The table below lists the lattice parameters c of 8 crystals of space group I-42m that contain tellurium, which I calculated with PET-OMat-S in UPET. Unlike the calculated columns, the mean atomic mass needs nothing beyond the formula.

```
crystal       c (Å)  mean atomic mass (u)
Au3PTe4     12.3257                   142
ZnCdHg2Te4  13.0279                   136
ZnIn2Te4    12.4145                   115
Ag3PTe4     12.2298                   108
MnCu2SnTe4  12.3917                   101
CdCu2SiTe4  11.9461                    97
Cu3PTe4     11.7667                    92
ZnCu2SiTe4  11.9828                    91
```

I find the largest lattice parameter c for ZnCdHg2Te4, 13.0279 Å, and the smallest lattice parameter c for Cu3PTe4, 11.7667 Å. I see a tendency for the lattice parameter c to follow the mean atomic mass: where the mean atomic mass is higher, the lattice parameter c is mostly larger too.

An example against the trend: Au3PTe4 has a higher mean atomic mass than ZnIn2Te4, 142 u compared with 115 u, and still a smaller lattice parameter c, 12.3257 Å compared with 12.4145 Å. Mean lattice parameter c: 12.0218 Å for the 4 crystals that contain copper, 12.4995 Å for the others.